**Crystals of the Cu3Au type: densities of states near the Fermi level**

Calculations with SCAN in VASP give the densities of states near the Fermi level of the 7 crystals of the Cu3Au type shown in the table. The calculations use structures relaxed earlier with PBE. Mean atomic mass is fixed by the formula and needs no calculation.

| crystal | DOS within 0.2 eV of the Fermi level (states/eV per atom) | mean atomic mass (u) |
|---|---|---|
| NbIr3 | 0.35 | 167 |
| CaPb3 | 0.37 | 165 |
| NbRh3 | 0.50 | 100 |
| CaTl3 | 0.56 | 163 |
| NbCo3 | 0.71 | 67 |
| NbRu3 | 1.08 | 99 |
| Sr3Ca | 1.25 | 76 |

Among these crystals the density of states near the Fermi level is highest for Sr3Ca (1.25 states/eV per atom) and lowest for NbIr3 (0.35 states/eV per atom). Crystals with a higher mean atomic mass generally have a lower density of states near the Fermi level. Although the mean atomic mass of CaTl3 is higher than that of NbRh3 (163 u against 100 u), its density of states near the Fermi level is higher (0.56 states/eV per atom against 0.50 states/eV per atom). The mean atomic mass of NbRh3 (100 u) is close to that of NbRu3 (99 u), while the density of states near the Fermi level is 0.50 states/eV per atom and 1.08 states/eV per atom respectively.